# Densities of states near the Fermi level for crystals that contain iridium

The table gives densities of states near the Fermi level for 6 crystals that contain iridium, calculated with LDA in the unnamed code. Crystal structures were relaxed with PBEsol before these calculations. The mean atomic mass comes from the formula, not from the calculations.

| crystal | structure | DOS within 0.2 eV of the Fermi level (states/eV per atom) | mean atomic mass (u) |
|---|---|---|---|
| Co3Rh2Ir | Cm | 1.409 | 96 |
| Co2NiIrSi4 | Pm | 0.403 | 60 |
| Co2IrRuSi4 | Pm | 0.373 | 65 |
| Al2CoIr | P4/mmm | 0.370 | 76 |
| Co2PtIrSi4 | Pm | 0.290 | 77 |
| Co2PdIrSi4 | Pm | 0.284 | 66 |

Co3Rh2Ir has the highest density of states near the Fermi level in the table, at 1.409 states/eV per atom, and Co2PdIrSi4 the lowest, at 0.284 states/eV per atom. Knowing the mean atomic mass of a crystal in this table says little about its density of states near the Fermi level. There is no steady trend in the density of states near the Fermi level across Co2NiIrSi4 0.403 states/eV per atom, Co2PdIrSi4 0.284 states/eV per atom, Co2PtIrSi4 0.290 states/eV per atom, a series in which one element descends one group.